Electron affinity, ionisation energy and minimum direct gap of films with (010) faces

The table lists electron affinity, ionisation energy and minimum direct gap for 18 films with (010) faces, all calculated with LDA in CP2K 2026.2. Structures were relaxed beforehand with PBEsol.

```
crystal            crystal structure    film  electron affinity (eV)  ionisation energy (eV)  minimum direct gap (eV)
CsHClF(010)                     Ima2   3.4 Å                    1.71                    6.51                      4.8
ScAlCu2O4(010)                  C2/m   7.6 Å                    2.75                    4.69                      2.0
Sc3AlN4(010)                    C2/m   6.2 Å                    2.90                    3.81                      1.2
AlHO2(010)                      Pnma   7.1 Å                    2.91                    6.79                      3.9
Mg2ZnO3(010)                    Immm   8.5 Å                    2.92                    5.31                      2.4
ZrTiPb2O6(010)                  Amm2  12.0 Å                    3.53                    5.79                      2.3
Si2N2O(010)                   Cmc2_1  11.0 Å                    3.61                    7.02                      3.4
Ga5SbAs2P2(010)                   Cm   4.0 Å                    3.84                    5.34                      1.6
GaAl3N4(010)                      Cm   4.7 Å                    3.85                    5.67                      1.8
GaAlAs2(010)                      Cm  10.0 Å                    4.02                    5.34                      1.5
Al2In2As3P(010)                   Cm   8.2 Å                    4.17                    5.31                      1.4
Ga3AlN4(010)                      Cm   6.3 Å                    4.17                    6.23                      2.1
Al2Ga3Sb3As2(010)                 Cm   8.4 Å                    4.18                    4.96                      0.8
GaCuSeS(010)                      Cc   7.7 Å                    4.19                    5.38                      1.2
Ga4SbAsP2(010)                    Cm   8.0 Å                    4.22                    5.12                      1.3
Al5InAs3P3(010)                   Cm  12.0 Å                    4.43                    5.47                      1.5
Al4Sb3As(010)                     Cm  10.7 Å                    4.56                    5.08                      0.9
GaInN2(010)                       Cm  10.1 Å                    5.03                    5.88                      0.9
```

Of all entries, GaInN2(010) shows the largest electron affinity (5.03 eV) and CsHClF(010) the smallest (1.71 eV). The minimum direct gap broadly runs against the electron affinity: a larger electron affinity usually comes with a smaller minimum direct gap. Against the trend, Ga3AlN4(010) has a minimum direct gap of 2.1 eV, larger than the 1.2 eV of Sc3AlN4(010), even though its electron affinity of 4.17 eV is larger than the 2.90 eV of Sc3AlN4(010).